The table lists the ionisation energy and minimum direct gap of 8 films that contain titanium, calculated with PBE+U in SIESTA. All structures used here had first been relaxed with PBE.

| crystal | crystal structure | film | ionisation energy (eV) | minimum direct gap (eV) |
|---|---|---|---|---|
| Sr2HfTiO6(100) | I4/m | 5.7 Å | 4.94 | 3.8 |
| SrTiO3(100) | I4/mcm | 5.6 Å | 5.10 | 3.4 |
| Mg2Ti3O8(100) | C2/m | 14.6 Å | 5.68 | 3.1 |
| TiZnO3(010) | Pna2_1 | 5.1 Å | 6.37 | 3.2 |
| HfTiO4(100) | I-4m2 | 7.8 Å | 6.63 | 3.7 |
| ZrTiO4(100) | Pmn2_1 | 5.9 Å | 7.27 | 4.1 |
| MgTiO3(100) | C2/m | 19.0 Å | 7.32 | 3.8 |
| TiGe2O6(001) | C2 | 5.9 Å | 7.69 | 2.9 |

The ionisation energy does not follow the minimum direct gap in any recognisable way within this table. Of the crystals in the table, TiGe2O6(001) has the highest ionisation energy, 7.69 eV, and Sr2HfTiO6(100) the lowest ionisation energy, 4.94 eV.